### Results for films with (11-20) faces: work function, mean nearest-neighbour distance, band gap and density of states near the Fermi level

Here you find 16 films with (11-20) faces, each with its work function, mean nearest-neighbour distance, band gap and density of states near the Fermi level. These numbers come from PBEsol calculations run in VASP.

| crystal | crystal structure | film | work function (eV) | mean nearest-neighbour distance (Å) | band gap (eV) | DOS within 0.2 eV of the Fermi level (states/eV per atom) |
|---|---|---|---|---|---|---|
| FeCoPt(11-20) | P3m1 | 4.0 Å | 4.9 | 2.3961 | 0.0 | 1.357 |
| PdTe2(11-20) | CdI2 type | 10.1 Å | 4.7 | 2.6058 | 0.0 | 0.448 |
| Ti2S2O(11-20) | P-6m2 | 10.0 Å | 4.5 | 2.1623 | 0.0 | 0.320 |
| PtTe(11-20) | R-3m | 4.0 Å | 4.5 | 2.4839 | 0.0 | 0.670 |
| InPdSn2(11-20) | P-3m1 | 8.9 Å | 4.4 | 2.7143 | 0.0 | 0.516 |
| AlNi(11-20) | P3m1 | 4.1 Å | 4.4 | 2.3630 | 0.0 | 0.930 |
| FeNi(11-20) | R-3m | 7.4 Å | 4.3 | 2.3907 | 0.0 | 1.045 |
| TaInSe2(11-20) | P-6m2 | 6.8 Å | 4.3 | 2.6193 | 0.0 | 0.444 |
| ZrTi2(11-20) | P-6m2 | 9.4 Å | 4.3 | 2.7395 | 0.0 | 1.551 |
| TaP(11-20) | WC type | 9.9 Å | 4.2 | 2.4821 | 0.0 | 0.481 |
| NbWC(11-20) | P3m1 | 7.7 Å | 3.9 | 2.0865 | 0.0 | 0.754 |
| Lu2ZrB6(11-20) | – | 10 Å, Zr at the surface | 3.9 | 2.0318 | 0.0 | 0.428 |
| CdPb(11-20) | R-3m | 11.8 Å | 3.8 | 3.1332 | 0.0 | 0.501 |
| HfTaC2(11-20) | R-3m | 8.0 Å | 3.8 | 2.1614 | 0.0 | 0.277 |
| ZrHfN2(11-20) | P-6m2 | 4.7 Å | 3.7 | 2.1003 | 0.0 | 0.649 |
| Li(11-20) | – | 8 Å, Li at the surface | 2.9 | 2.9764 | 0.0 | 0.555 |

Knowing the mean nearest-neighbour distance of a crystal here does not tell you much about its density of states near the Fermi level. InPdSn2(11-20) has a mean nearest-neighbour distance of 2.7143 Å and ZrTi2(11-20) one of 2.7395 Å, nearly the same. The density of states near the Fermi level, however, comes out as 0.516 states/eV per atom for InPdSn2(11-20) and 1.551 states/eV per atom for ZrTi2(11-20).